The following table collects the calculated density and volume per atom of 9 crystals of space group Pmm2 that contain sulfur. The calculations were carried out in UPET 0.3.1 at the PET-OMAD-S level. No calculation enters the mean atomic mass, which is given by the formula of each crystal.

```
crystal      density (g/cm³)  volume per atom (Å³)  mean atomic mass (u)
Nb2SeS                 7.588                 16.24                    74
ScAuTeS                7.573                 22.01                   100
SnPb3Se2S2             7.494                 26.66                   120
CdHgTeS                6.653                 29.49                   118
ZnPbSeS                6.362                 25.03                    96
ScAgTeS                5.843                 22.20                    78
ScCuTeS                5.370                 20.73                    67
Be3HgSe2S2             5.213                 17.91                    56
Na2BiSbSeS3            4.969                 23.05                    69
```

With respect to the density, the extremes are Nb2SeS at 7.588 g/cm³ and Na2BiSbSeS3 at 4.969 g/cm³. A higher density goes, as a rule, with a higher mean atomic mass. An exception is Nb2SeS compared with CdHgTeS. Although Nb2SeS has the higher density, 7.588 g/cm³ against 6.653 g/cm³, its mean atomic mass of 74 u is lower than the 118 u of CdHgTeS. Although the atoms of CdHgTeS are heavier, it is the less dense of the two, because they occupy more room: 29.49 Å³ per atom, against 16.24 Å³ for Nb2SeS. Density being mean atomic mass divided by volume per atom, this accounts for the difference completely. The density hardly distinguishes Nb2SeS from ScAuTeS (7.588 g/cm³ against 7.573 g/cm³). The mean atomic mass, however, is 74 u for Nb2SeS and 100 u for ScAuTeS. Along ScCuTeS 5.370 g/cm³, ScAgTeS 5.843 g/cm³, ScAuTeS 7.573 g/cm³, where only one element changes by descending one group of the periodic table, the density increases at every step.